# Results for crystals of space group I4mm: formation energy, mean nearest-neighbour distance and density

This page collects calculated formation energy, mean nearest-neighbour distance and density for 14 crystals of space group I4mm. The calculations used MACE-MPA-0 as implemented in MACE.

| crystal | formation energy (eV/atom) | mean nearest-neighbour distance (Å) | density (g/cm³) |
|---|---|---|---|
| Zn2FeRu3Si2 | -0.31 | 2.52 | 8.732 |
| MnFePd | 0.01 | 2.62 | 8.728 |
| LaInPdO4 | -1.89 | 2.17 | 7.324 |
| Ba2Pd4SbAsP2 | -0.77 | 2.70 | 7.001 |
| SrGdCuO4 | -2.34 | 2.10 | 6.905 |
| TiAlRu | -0.64 | 2.61 | 6.559 |
| Sr3HfRuO7 | -2.75 | 2.16 | 6.343 |
| La4Zn8As3PC4 | -0.24 | 2.33 | 6.067 |
| Sr4Bi3Sb4P | -0.50 | 2.93 | 5.925 |
| BaSr3Zr2Sn2O12 | -2.85 | 2.23 | 5.790 |
| CaLaInO4 | -2.62 | 2.14 | 5.577 |
| YScGaN3 | -1.11 | 2.13 | 5.324 |
| CaYScO4 | -3.33 | 2.07 | 4.134 |
| TaNbSe5 | -0.27 | 2.46 | 3.916 |

The mean nearest-neighbour distance is largest for Sr4Bi3Sb4P and smallest for CaYScO4, with values of 2.93 Å and 2.07 Å. There is a general tendency for the formation energy to be higher in crystals where the mean nearest-neighbour distance is larger. The tendency does not hold for Ba2Pd4SbAsP2 and La4Zn8As3PC4. With a mean nearest-neighbour distance of 2.70 Å against 2.33 Å, Ba2Pd4SbAsP2 still has a formation energy of -0.77 eV/atom, which is lower than the -0.24 eV/atom of La4Zn8As3PC4. BaSr3Zr2Sn2O12 and YScGaN3 also go against the trend: BaSr3Zr2Sn2O12 has the larger mean nearest-neighbour distance (2.23 Å against 2.13 Å), yet its formation energy is lower than that of YScGaN3 (-2.85 eV/atom against -1.11 eV/atom). CaLaInO4 and YScGaN3 have nearly the same mean nearest-neighbour distance (2.14 Å and 2.13 Å) but clearly different formation energies (-2.62 eV/atom and -1.11 eV/atom).

Calculations of this kind do not show whether all of these crystals can be made. Some exist only on paper.